The table gives minimum direct gaps for 12 crystals that contain magnesium, calculated with revPBE in FLEUR. Geometries come from an earlier relaxation with PBE. The mean atomic mass comes from the formula, not from the calculations.

```json
[
  {"crystal": "KMgF3", "structure": "cubic perovskite", "mean atomic mass (u)": 24.1, "minimum direct gap (eV)": 7.5},
  {"crystal": "CsMgF3", "structure": "cubic perovskite", "mean atomic mass (u)": 42.8, "minimum direct gap (eV)": 6.9},
  {"crystal": "Mg3ZnO4", "structure": "Cmmm", "mean atomic mass (u)": 25.3, "minimum direct gap (eV)": 3.3},
  {"crystal": "MgTiO3", "structure": "P4mm", "mean atomic mass (u)": 24.0, "minimum direct gap (eV)": 3.2},
  {"crystal": "MgAgF3", "structure": "cubic perovskite", "mean atomic mass (u)": 37.8, "minimum direct gap (eV)": 2.8},
  {"crystal": "Mg6ZnCdO8", "structure": "C2/m", "mean atomic mass (u)": 28.2, "minimum direct gap (eV)": 2.7},
  {"crystal": "MgCdSn2O6", "structure": "R3", "mean atomic mass (u)": 47.0, "minimum direct gap (eV)": 1.8},
  {"crystal": "MgZnSe2", "structure": "P6_3mc", "mean atomic mass (u)": 61.9, "minimum direct gap (eV)": 1.7},
  {"crystal": "MgZn3Se2S2", "structure": "P3m1", "mean atomic mass (u)": 55.3, "minimum direct gap (eV)": 1.6},
  {"crystal": "BaMg2Sb2", "structure": "P-3m1", "mean atomic mass (u)": 85.9, "minimum direct gap (eV)": 1.5},
  {"crystal": "MgCd2O3", "structure": "P-3m1", "mean atomic mass (u)": 49.5, "minimum direct gap (eV)": 0.6},
  {"crystal": "BaMg2Bi2", "structure": "P-3m1", "mean atomic mass (u)": 120.8, "minimum direct gap (eV)": 0.5}
]
```

On the whole, the minimum direct gap is smaller where the mean atomic mass is higher. Not every pair follows the tendency. CsMgF3 has a higher mean atomic mass than MgTiO3 (42.8 u and 24.0 u), but its minimum direct gap is larger (6.9 eV and 3.2 eV). The smallest minimum direct gap is that of BaMg2Bi2, 0.5 eV. The largest is that of KMgF3, 7.5 eV. KMgF3 and MgTiO3 have nearly the same mean atomic mass (24.1 u and 24.0 u) but clearly different minimum direct gap: 7.5 eV against 3.2 eV. Taking the 3 crystals that contain fluorine, the minimum direct gap averages 5.7 eV, against 1.9 eV for the remainder.